Computed net spin moment per atom, density of states near the Fermi level and work function, films that contain cobalt

We calculate the net spin moment per atom, density of states near the Fermi level and work function of 9 films that contain cobalt with optB88-vdW, using SIESTA 5.4.2, and collect the results in the table below. The crystal structures used here are relaxed beforehand with PBEsol.

```
crystal        crystal structure                     film  net moment per atom (μB)  DOS within 0.2 eV of the Fermi level (states/eV per atom)  work function (eV)
Fe2CoPd(001)                Cmcm                    8.1 Å                     1.965                                                      0.880                4.64
FeCo2(001)                     –   8 Å, Fe at the surface                     1.919                                                      1.044                4.87
FeCo4Ru(001)                   –   8 Å, Ru at the surface                     1.441                                                      1.186                5.03
CoNiPt(010)                 Imm2                    8.9 Å                     0.952                                                      1.289                4.95
MnCo3Ru2(001)                  –  12 Å, Mn at the surface                     0.727                                                      1.446                4.49
Co2B(101)                 I4/mcm                    4.8 Å                     0.669                                                      1.232                4.82
CrCo2Si(110)             Heusler                    7.9 Å                     0.645                                                      1.013                4.69
CdCoIrSi(110)               P4mm                    4.0 Å                     0.334                                                      1.133                4.67
CoPdGe(100)               P4/nmm                    5.4 Å                     0.288                                                      1.041                4.67
```

- Of all crystals in the table, Fe2CoPd(001) has the largest net spin moment per atom (1.965 μB) and CoPdGe(100) the smallest (0.288 μB).
- Across the table, work function and net spin moment per atom vary without a clear pattern between them.
- On average, the net spin moment per atom comes to 1.775 μB for the 3 crystals that contain iron and to 0.603 μB for the rest.